Calculated distance to the site's neighbours, change in volume per atom and maximum gap near the Fermi level of point defects in crystals that contain tantalum

The table lists the distance to the site's neighbours, change in volume per atom and maximum gap near the Fermi level of 7 point defects in crystals that contain tantalum, all calculated with LDA in VASP.

| crystal | crystal structure | defect | mean distance to neighbours (Å) | change in volume (%) | max. gap near the Fermi level (eV) |
|---|---|---|---|---|---|
| Li7TaO6 | R3 | 14.3% Ni | 2.09 | 2.28 | 0.9 |
| K2TaNbO6 | P4/mmm | Zr-doped, cell of 40 atoms | 2.06 | 1.72 | 1.5 |
| TaNbO5 | Pm | Br-doped, cell of 28 atoms | 2.57 | 0.30 | 1.7 |
| Rb3TaO8 | I-42m | N-doped, cell of 24 atoms | 1.37 | 0.96 | 1.8 |
| Ta2O5 | Cmmm | 12.5% Zr | 2.07 | 1.19 | 2.3 |
| LaYTa2O8 | P2 | W-doped, cell of 24 atoms | 2.00 | -0.13 | 3.1 |
| Li2TaNbO6 | R3 | Ti-doped, cell of 40 atoms | 1.96 | -0.62 | 3.3 |

The change in volume per atom and the maximum gap near the Fermi level mostly move in opposite directions in this table. Compare Ta2O5 with 12.5% Zr with Br-doped TaNbO5: the change in volume per atom of Ta2O5 with 12.5% Zr, 1.19 %, exceeds that of Br-doped TaNbO5, 0.30 %, yet the maximum gap near the Fermi level of Ta2O5 with 12.5% Zr, 2.3 eV, is larger than the 1.7 eV of Br-doped TaNbO5. At the top of the range in maximum gap near the Fermi level stands Ti-doped Li2TaNbO6 with 3.3 eV. At the bottom stands Li7TaO6 with 14.3% Ni with 0.9 eV.